**Computed mean nearest-neighbour distance, density and Fermi velocity for crystals that contain tantalum**

In this section I turn to 10 crystals that contain tantalum. Their mean nearest-neighbour distance, density and Fermi velocity, as listed below, come from calculations with PBE that I carried out in CP2K.

| crystal | mean nearest-neighbour distance (Å) | density (g/cm³) | mean Fermi velocity (×10⁵ m/s) |
|---|---|---|---|
| TaVC2 (R-3m) | 2.1491 | 10.494 | 4.848 |
| Ta2SiC (R-3m) | 2.3210 | 11.875 | 5.254 |
| TaVSi2 (Immm) | 2.5216 | 8.268 | 5.482 |
| TiTaRe2 (Pmmm) | 2.7038 | 15.854 | 5.900 |
| TaV (Cmmm) | 2.7068 | 12.003 | 3.994 |
| TaRe2Mo (P2/m) | 2.7131 | 17.101 | 5.467 |
| TaRe (Cmmm) | 2.7386 | 18.752 | 6.725 |
| TiTaGe2 (P4/mmm) | 2.7976 | 9.379 | 3.796 |
| TaNbW2 (P4/mmm) | 2.8012 | 15.739 | 6.950 |
| TaNbAg2 (P4/mmm) | 2.8049 | 11.508 | 4.729 |

I can see no clear relation between density and mean nearest-neighbour distance in this table.